For this exercise, 16 crystals of space group I4/mmm were calculated with HSE06 in VASP, and the table gives their minimum direct gaps. The structures were not relaxed with the same method: that step was done earlier with r2SCAN. No calculation is needed for the mean atomic mass, which is determined by the formula alone.

```
crystal     mean atomic mass (u)  minimum direct gap (eV)
K5Cd2As3                      65                      0.2
Na5Cd2As3                     56                      0.7
BaMg2Sb2                      86                      1.3
Cs2PdI6                      126                      1.5
Bi2TeO2                      116                      1.7
Ca4Bi2O                       85                      1.8
BaMg2As2                      67                      1.8
BaMg2P2                       50                      2.0
Ba2HgH6                       53                      2.1
Ba3PtO4                       84                      3.2
Sr3Ga2O6                      45                      3.5
CaC2                          21                      3.8
CaTa2Bi2O9                    69                      4.1
Y2MgO4                        38                      4.7
Mg4ZnO5                       24                      5.5
Mg6ZnO7                       23                      5.6
```

Here the mean atomic mass and the minimum direct gap tend to move in opposite directions. A case that runs against it is CaTa2Bi2O9, whose mean atomic mass of 69 u exceeds the 50 u of BaMg2P2, while its minimum direct gap of 4.1 eV is larger than the value for BaMg2P2, 2.0 eV. If we separate the 3 crystals that contain arsenic from the rest, the mean minimum direct gap is 0.9 eV for the first group and 3.1 eV for the second. Going down the group, the minimum direct gap falls at each step: BaMg2P2 2.0 eV, BaMg2As2 1.8 eV, BaMg2Sb2 1.3 eV.